This table holds calculated maximum gap near the Fermi level, defect formation energy and maximum shift of a host atom for 6 hafnium vacancies. The calculations were done in VASP 6.6.1 at the PBE+D3(BJ) level.

| crystal | crystal structure | defect | max. gap near the Fermi level (eV) | defect formation energy (eV) | max. shift of a host atom (Å) |
|---|---|---|---|---|---|
| ZrHfSeS3 | P3m1 | Hf vacancy, cell of 23 atoms | 0.796 | 6.504 | 1.08 |
| HfSe2 | CdI2 type | Hf vacancy, +1.5% biaxial strain in the (0001) plane, cell of 26 atoms | 0.562 | 6.139 | 0.99 |
| ZrHfS4 | P-3m1 | Hf vacancy, +1.5% biaxial strain in the (0001) plane, cell of 23 atoms | 0.849 | 7.290 | 1.73 |
| HfS2 | CdI2 type | Hf vacancy, cell of 26 atoms | 1.090 | 2.190 | 0.84 |
| HfSeS | P2/m | Hf vacancy (next to 4 S and 2 Se), −3% biaxial strain in the (100) plane, cell of 23 atoms | 0.267 | 7.250 | 0.48 |
| HfPtS4 | P2/m | Hf vacancy, +1.6% biaxial strain in the (100) plane, cell of 23 atoms | 0.280 | 7.219 | 0.82 |

The maximum gap near the Fermi level ranges from 0.267 eV for the Hf vacancy in HfSeS to 1.090 eV for the Hf vacancy in HfS2. As a rule, the maximum shift of a host atom is larger where the maximum gap near the Fermi level is larger, though the rule is not strict. One exception is the Hf vacancy in HfS2. Its maximum gap near the Fermi level is larger than that of the Hf vacancy in ZrHfSeS3 (1.090 eV against 0.796 eV), and still its maximum shift of a host atom, at 0.84 Å, is smaller than that of the Hf vacancy in ZrHfSeS3, at 1.08 Å. We treat the defects as neutral, and the energies given are for exchange of atoms with the pure elements.